## A table of Fermi velocity and density of states near the Fermi level for crystals that contain tantalum

The table lists the Fermi velocity and density of states near the Fermi level of 9 crystals that contain tantalum. All values were calculated with r2SCAN in GPAW. We used structures relaxed with PBE.

| crystal | mean Fermi velocity (×10⁵ m/s) | DOS within 0.2 eV of the Fermi level (states/eV per atom) |
|---|---|---|
| TaAlWMo (F-43m) | 3.6 | 1.03 |
| TiTaAl2 (I4/mmm) | 4.2 | 0.57 |
| TaMoN2 (P-6m2) | 4.6 | 0.47 |
| TiTaSiGe (Cm) | 4.8 | 0.45 |
| TiTaSi2 (Pmm2) | 5.3 | 0.51 |
| TaMoN (P3m1) | 5.5 | 0.62 |
| Ta2H (C2/m) | 5.6 | 0.50 |
| ZrTaC2 (P4/mmm) | 8.0 | 0.27 |
| TaC (rock salt) | 9.9 | 0.31 |

The density of states near the Fermi level ranges from 0.27 states/eV per atom for ZrTaC2 to 1.03 states/eV per atom for TaAlWMo. In most cases, a higher Fermi velocity goes with a lower density of states near the Fermi level. An exception is TaMoN. Its Fermi velocity of 5.5 ×10⁵ m/s is higher than the 4.6 ×10⁵ m/s of TaMoN2. Its density of states near the Fermi level of 0.62 states/eV per atom is higher than the 0.47 states/eV per atom of TaMoN2.